Calculations with PET-OMat-S in UPET were carried out for 13 crystals that contain aluminium, and the resulting formation energy, volume per atom, minimum optical phonon frequency and shear modulus are collected in the table.

```
crystal,structure,formation energy (eV/atom),volume per atom (Å³),min. optical phonon at Γ (cm⁻¹),shear modulus (GPa)
Al3CuPt,P3m1,-0.606,15.7,109,63.89
AlInSbN,R3m,-0.017,22.2,68,22.60
AlFeCoNi,P4mm,-0.306,11.8,183,57.77
TiV3Al2C2,P3m1,-0.595,12.5,101,117.34
Al6PtRh4Ir,P4/mmm,-1.031,13.8,48,60.81
TiAl2Ru3,P-3m1,-0.714,13.9,148,91.20
Ta3Al5,P4/mmm,-0.215,16.5,83,65.96
Ti2AlW2C3,P3m1,-0.434,12.1,43,136.62
Al5GaN6,P31m,-1.308,10.8,203,121.72
Al5NiPt,R3m,-0.334,14.9,51,32.70
GaAlN2,R3m,-0.975,11.2,179,114.88
AlGaSbN,Pm,-0.222,18.7,54,30.74
AlCoAgAs,Pm,-0.050,15.7,50,31.48
```

The highest shear modulus in the table is found for Ti2AlW2C3 (136.62 GPa), and the lowest shear modulus for AlInSbN (22.60 GPa). Where a crystal has a larger volume per atom than another, its shear modulus is in most cases lower.

Exceptions exist, such as TiAl2Ru3 compared with AlFeCoNi. The volume per atom of TiAl2Ru3 (13.9 Å³) is larger than that of AlFeCoNi (11.8 Å³), but its shear modulus (91.20 GPa) is higher than 57.77 GPa. Of the crystals listed, 3 contain titanium. Their mean shear modulus is 115.05 GPa, against 60.26 GPa for the remainder.